In the following table, 11 point defects in crystals that contain bromine are compared by their distance to the site's neighbours, substitution energy and gap between filled and empty levels, as calculated with PBEsol in VASP 6.6.1.

```json
[
  {"crystal": "KBrO3", "crystal structure": "R3m", "defect": "Rb-doped, cell of 35 atoms", "mean distance to neighbours (Å)": 3.0489, "substitution energy (eV)": 0.0, "gap between filled and empty levels (eV)": 3.54},
  {"crystal": "Na6BrClO2", "crystal structure": "Fm-3m", "defect": "I-doped, cell of 40 atoms", "mean distance to neighbours (Å)": 3.2438, "substitution energy (eV)": 0.6, "gap between filled and empty levels (eV)": 2.00},
  {"crystal": "SbSeBr", "crystal structure": "Pnma", "defect": "I-doped, cell of 24 atoms", "mean distance to neighbours (Å)": 3.1286, "substitution energy (eV)": 0.3, "gap between filled and empty levels (eV)": 1.20},
  {"crystal": "Cs2AgBiBr6", "crystal structure": "Fm-3m", "defect": "I-doped, cell of 30 atoms", "mean distance to neighbours (Å)": 2.9059, "substitution energy (eV)": 0.4, "gap between filled and empty levels (eV)": 0.97},
  {"crystal": "BaBr2", "crystal structure": "Pnma", "defect": "Se-doped, cell of 24 atoms", "mean distance to neighbours (Å)": 3.3928, "substitution energy (eV)": 2.7, "gap between filled and empty levels (eV)": 0.51},
  {"crystal": "Cs2Mg2I3Br3", "crystal structure": "P-6m2", "defect": "Al-doped, cell of 30 atoms", "mean distance to neighbours (Å)": 2.7945, "substitution energy (eV)": 2.5, "gap between filled and empty levels (eV)": 0.33},
  {"crystal": "Ag2BrCl", "crystal structure": "R-3m", "defect": "Hg-doped, cell of 28 atoms", "mean distance to neighbours (Å)": 2.9953, "substitution energy (eV)": 0.5, "gap between filled and empty levels (eV)": 0.00},
  {"crystal": "LiBr", "crystal structure": "rock salt", "defect": "Te-doped, cell of 32 atoms", "mean distance to neighbours (Å)": 2.8266, "substitution energy (eV)": 3.5, "gap between filled and empty levels (eV)": 0.00},
  {"crystal": "NaAgBr2", "crystal structure": "R-3m", "defect": "S-doped, cell of 28 atoms", "mean distance to neighbours (Å)": 2.6989, "substitution energy (eV)": 1.9, "gap between filled and empty levels (eV)": 0.00},
  {"crystal": "Ag3SBr", "crystal structure": "R3", "defect": "As-doped, cell of 35 atoms", "mean distance to neighbours (Å)": 2.5686, "substitution energy (eV)": 1.3, "gap between filled and empty levels (eV)": 0.00},
  {"crystal": "AgBr", "crystal structure": "rock salt", "defect": "S-doped, cell of 32 atoms", "mean distance to neighbours (Å)": 2.5284, "substitution energy (eV)": 1.0, "gap between filled and empty levels (eV)": 0.00}
]
```

In most cases, a crystal with a larger gap between filled and empty levels than another also has the larger distance to the site's neighbours of the two. The tendency does not hold for Rb-doped KBrO3 and Se-doped BaBr2: Rb-doped KBrO3 has the larger gap between filled and empty levels of the two, 3.54 eV against 0.51 eV, but its distance to the site's neighbours, 3.0489 Å, is smaller than that of Se-doped BaBr2, 3.3928 Å. Averaged over the 5 crystals that contain silver, the gap between filled and empty levels is 0.19 eV. The remaining crystals give a mean of 1.26 eV.

All defects considered are neutral. Their energies are given for atoms exchanged with the pure elements.